### Density, formation energy and volume per atom of crystals of three elements

The table lists 7 crystals of three elements together with their density, formation energy and volume per atom, as calculated with SevenNet-l3i5 in SevenNet.

```
crystal                    density (g/cm³)  formation energy (eV/atom)  volume per atom (Å³)
Hf3Ta3Sb2 (Pmm2)                    13.587                      -0.186                 20.19
Ni3PtAs8 (R-3)                       8.007                      -0.332                 16.77
NiIrGe2 (Pmn2_1)                    11.052                      -0.353                 14.88
Sn4PbS5 (I4/mmm)                     5.514                      -0.434                 25.37
KCuCl3 (cubic perovskite)            3.043                      -1.130                 22.81
TaAsO (C2/m)                         7.441                      -1.164                 20.22
Hf3SnO8 (C2/m)                       8.517                      -3.049                 12.71
```

- At the top end of the volume per atom column is Sn4PbS5 (25.37 Å³), and at the bottom end is Hf3SnO8 (12.71 Å³).
- As a rough rule here, the larger the volume per atom, the lower the density.
- A case that breaks the pattern is Hf3Ta3Sb2 next to Hf3SnO8. Its volume per atom is larger, 20.19 Å³ compared with 12.71 Å³, and still its density is higher, 13.587 g/cm³ compared with 8.517 g/cm³.
- Hf3Ta3Sb2 has the larger volume per atom, yet it is the denser of the two. The reason is that its atoms are heavier on average, 165 u against 65 u for Hf3SnO8. Since density is the mean atomic mass divided by the volume per atom, that accounts for it.
- With a volume per atom of 20.19 Å³ for Hf3Ta3Sb2 and 20.22 Å³ for TaAsO, the two are close, yet the density is 13.587 g/cm³ for Hf3Ta3Sb2 and 7.441 g/cm³ for TaAsO.